The minimum optical phonon frequency, volume per atom, shear modulus and bulk modulus shown here for 8 crystals of space group Cmm2 were obtained by calculation, with SevenNet-l3i5 as the method and SevenNet as the program.

```
crystal     min. optical phonon at Γ (cm⁻¹)  volume per atom (Å³)  shear modulus (GPa)  bulk modulus (GPa)
Si2GeSnO8                             177.7                 9.485                  136               223.8
MnFe2CoB2                              82.7                 8.899                  102               247.0
NbIr2RuO8                             108.2                11.248                   71               226.1
Si2Ge3Sn2C                             54.3                21.967                   25                68.9
Hf2SiGeO8                             108.7                10.724                  116               213.5
MnFe2NiB2                              56.9                 9.096                  101               241.5
SiGePb2O8                              74.9                11.609                   63               131.5
MnFe2Co8Ni                            100.3                11.326                   84               205.2
```

Of all the crystals listed, Si2Ge3Sn2C has the largest volume per atom (21.967 Å³) and MnFe2CoB2 the smallest (8.899 Å³). There is an inverse tendency here: a higher bulk modulus usually comes with a smaller volume per atom. One exception is NbIr2RuO8 compared with Si2GeSnO8. Although the bulk modulus of NbIr2RuO8 is higher, at 226.1 GPa against 223.8 GPa, its volume per atom of 11.248 Å³ is larger than the 9.485 Å³ of Si2GeSnO8.